## Crystals that contain lead: band gaps

Using LDA (VWN) in FLEUR, we obtained the band gaps of 10 crystals that contain lead. The table shows them. We used structures relaxed with rev-vdW-DF2. The mean atomic mass comes from the chemical formula, not from the calculations.

```
crystal             band gap (eV)  mean atomic mass (u)
InPbTe (R-3m)               0.000                 149.9
PbSe (rock salt)            0.260                 143.1
PbS (rock salt)             0.287                 119.6
WPbSe2S2 (P2/m)             0.000                 102.2
Pb4SeS3 (P4/mmm)            0.195                 125.5
WPbSe4 (P2/m)               0.000                 117.8
SnPbSeS (P3m1)              0.600                 109.2
Pb2SeS (R-3m)               0.267                 131.4
PbSe (zinc blende)          0.467                 143.1
CuPbTeS (R3m)               0.000                 107.6
```

SnPbSeS and CuPbTeS have nearly the same mean atomic mass, 109.2 u and 107.6 u. Their band gaps differ clearly: 0.600 eV and 0.000 eV. In this table, mean atomic mass and band gap show no clear relation.